The table lists 8 crystals of space group I-4m2 together with their bulk modulus, density of states near the Fermi level, shear modulus and elastic constant C33. All values were calculated with PBEsol in the unnamed plane-wave code.

\begin{tabular}{lrrrr}
\hline
crystal & bulk modulus (GPa) & DOS within 0.2 eV of the Fermi level (states/eV per atom) & shear modulus (GPa) & C33 (GPa) \\
\hline
TaNb2VC4 & 324 & 0.4 & 215 & 704.46 \\
Hf2TiTaN4 & 303 & 0.4 & 171 & 673.04 \\
ZrHf2NbN4 & 290 & 0.4 & 163 & 645.41 \\
TiTa2NbGe4 & 152 & 0.7 & 60 & 366.87 \\
ZrTi2WGe4 & 136 & 0.6 & 38 & 328.34 \\
VWO4 & 211 & 0.3 & 124 & 301.57 \\
TiNbAl2 & 136 & 0.7 & 68 & 252.28 \\
NbAl2Ni & 152 & 0.9 & 49 & 200.39 \\
\hline
\end{tabular}

- On the whole, a higher elastic constant C33 goes with a higher bulk modulus in this table. A few crystals may not follow this.
- Not every pair fits. Compare ZrTi2WGe4 (elastic constant C33 328.34 GPa, bulk modulus 136 GPa) with NbAl2Ni (elastic constant C33 200.39 GPa, bulk modulus 152 GPa). The elastic constant C33 is higher for ZrTi2WGe4, and yet the bulk modulus is lower.
- The 3 crystals that contain tantalum have a mean elastic constant C33 of 581.46 GPa. For the rest, the mean is 345.60 GPa.